The table below lists the elastic constant C13, formation energy, Debye temperature and elastic constant C33 of 18 crystals of space group R3m, calculated with r2SCAN in VASP 6.6.1.

```
crystal     C13 (GPa)  formation energy (eV/atom)  elastic Debye temperature (K)  C33 (GPa)
KClO3            16.3                       −0.83                            292         19
CsClO3           12.4                       −0.85                            205         23
Mg2TeSe          27.9                       −1.24                            226         74
HgCdSe2          36.6                       −0.49                            159         79
Ga2In5Sb7        25.8                       −0.22                            211         86
MgHg3Se2S2       38.7                       −0.54                            170         86
In2SbAs          27.2                       −0.29                            220         94
GaInSb2          25.0                       −0.21                            228         95
GaAlSb2          26.9                       −0.24                            279        111
Ga2In5As7        33.1                       −0.38                            262        117
Al2SbAs          32.4                       −0.40                            342        131
Al3GaBiAs3       30.7                       −0.37                            312        133
AgSbS2           49.9                       −0.15                            166        138
AlCdPS           46.8                       −0.78                            351        149
Al3GaAs3P        38.2                       −0.61                            414        160
KNbO3            62.7                       −2.83                            453        234
GaBP2            49.9                       −0.23                            624        292
B2SbAs           36.2                        0.18                            562        295
```

A higher Debye temperature mostly goes with a higher elastic constant C33 in this table. Compare KClO3 and AgSbS2: the Debye temperature is 292 K for KClO3 and 166 K for AgSbS2, so KClO3 has the higher Debye temperature. Its elastic constant C33, however, is lower: 19 GPa against 138 GPa. The 3 crystals that contain phosphorus have a mean Debye temperature of 463 K. The others have a mean of 272 K.